**Minimum direct gap, effective electron mass and formation energy for a set of crystals of space group P2_1/c**

Calculated values of the minimum direct gap, effective electron mass and formation energy follow for 14 crystals of space group P2_1/c. The method is PBEsol, and the program is Quantum ESPRESSO. The mean atomic mass comes from the formula alone, not from the calculations.

| crystal | minimum direct gap (eV) | electron mass (mₑ) | mean atomic mass (u) | formation energy (eV/atom) |
|---|---|---|---|---|
| CsHSO4 | 5.67 | 0.49 | 32.85 | -1.69 |
| La2YScO6 | 4.28 | 1.48 | 50.77 | -3.58 |
| LiYO2 | 4.22 | 0.48 | 31.96 | -3.01 |
| CaLa2TiO6 | 3.35 | 1.67 | 46.18 | -3.39 |
| MgNb2O6 | 3.30 | 2.63 | 34.01 | -2.78 |
| CaSc2ZrO6 | 3.29 | 1.40 | 31.72 | -3.33 |
| BaSc2ZrO6 | 3.24 | 1.07 | 41.45 | -3.28 |
| SrSc2ZrO6 | 3.05 | 1.25 | 36.48 | -3.28 |
| BaSnO2 | 1.46 | 0.64 | 72.01 | -2.04 |
| NaAuCl4 | 1.37 | 0.74 | 60.29 | -0.87 |
| RbTlBr4 | 1.11 | 0.44 | 101.58 | -1.04 |
| BaPTe3 | 0.97 | 0.46 | 110.22 | -0.69 |
| HgPtO2 | 0.97 | 1.33 | 106.92 | -0.41 |
| WS3 | 0.94 | 0.39 | 70.00 | -0.35 |

The effective electron mass tends to fall as the formation energy rises. Compare HgPtO2 with LiYO2: the formation energy is -0.41 eV/atom and -3.01 eV/atom, so HgPtO2 has the higher formation energy. The effective electron mass of HgPtO2 (1.33 mₑ) is nevertheless larger than that of LiYO2 (0.48 mₑ).